**Calculated band gaps of crystals of space group Cmc2_1 that contain oxygen**

Using r2SCAN as implemented in GPAW 26.7.0, we computed the band gaps of 10 crystals of space group Cmc2_1 that contain oxygen. The table below summarizes these values. The crystal structures used here had been relaxed beforehand with a different method, PBEsol. Unlike the other columns, the mean atomic mass comes from the formula rather than from the calculations.

| crystal | mean atomic mass (u) | band gap (eV) |
|---|---|---|
| Li2SiO3 | 15 | 6.02 |
| Si2N2O | 20 | 5.61 |
| Al4CO4 | 20 | 4.34 |
| Li2GeO3 | 22 | 4.39 |
| Na2GeO3 | 28 | 3.70 |
| Ti2N2O | 28 | 2.47 |
| Li2SnO3 | 30 | 2.67 |
| Ge2N2O | 38 | 3.37 |
| Ga4CO4 | 39 | 3.35 |
| Li2PbO3 | 45 | 1.54 |

The values of the band gap span from 1.54 eV, found for Li2PbO3, to 6.02 eV, found for Li2SiO3. As a rule, though not without exceptions, a larger band gap goes along with a lower mean atomic mass in this set. An exception is Ge2N2O: its band gap is larger than that of Ti2N2O (3.37 eV against 2.47 eV), yet its mean atomic mass is higher (38 u against 28 u). Going down the group in the series Li2SiO3 6.02 eV, Li2GeO3 4.39 eV, Li2SnO3 2.67 eV, Li2PbO3 1.54 eV, each replacement lowers the band gap.